For this exercise we computed the density of states near the Fermi level and substitution energy of 15 phosphorus-doped crystals with PBE+D3(BJ), using the unnamed code, and collected the results in the following table.

| crystal | crystal structure | defect | DOS within 0.4 eV of the Fermi level (states/eV per atom) | substitution energy (eV) |
|---|---|---|---|---|
| Ti3Te2Se4 | P-3m1 | P-doped, cell of 36 atoms | 0.401 | 0.518 |
| VWO4 | P-6m2 | P-doped, cell of 24 atoms | 0.356 | 4.189 |
| Pt2TeSe2S | P3m1 | P-doped, cell of 24 atoms | 0.277 | 0.146 |
| PtSnSe3S | P3m1 | P-doped, cell of 24 atoms | 0.232 | 0.534 |
| SnO | P4/nmm | P-doped, cell of 32 atoms | 0.120 | 4.830 |
| Pt3SnSe6S2 | P3m1 | P-doped, cell of 48 atoms | 0.207 | 0.416 |
| Nb2W2Se3S5 | P3m1 | P-doped, cell of 36 atoms | 0.376 | 1.949 |
| NbMoSe2S2 | P-6m2 | P-doped, cell of 24 atoms | 0.408 | 1.357 |
| ZrVS4 | P-6m2 | P-doped, +1% biaxial strain in the (0001) plane, cell of 24 atoms | 0.478 | 2.500 |
| NbSbS4 | P-6m2 | P-doped, cell of 24 atoms | 0.528 | 0.976 |
| TiTaMo2S8 | Pmm2 | P-doped, cell of 48 atoms | 0.424 | 1.525 |
| TaMoSe2S2 | P-6m2 | P-doped, cell of 24 atoms | 0.414 | 2.129 |
| Hf2Te2SeS | Cm | P-doped, cell of 24 atoms | 0.226 | 1.889 |
| Nb2WMoS8 | Pmm2 | P-doped, cell of 24 atoms | 0.483 | 1.929 |
| W3MoTe4S4 | Pm | P-doped, cell of 24 atoms | 0.272 | 1.110 |

The substitution energy and the density of states near the Fermi level do not appear to be related in any clear way for these crystals. The density of states near the Fermi level ranges from 0.120 states/eV per atom for P-doped SnO up to 0.528 states/eV per atom for P-doped NbSbS4. A mean density of states near the Fermi level of 0.186 states/eV per atom is found for the 3 crystals that contain tin, against 0.387 states/eV per atom for all the others. The defect energies are for neutral defects, with atoms exchanged with the pure elements.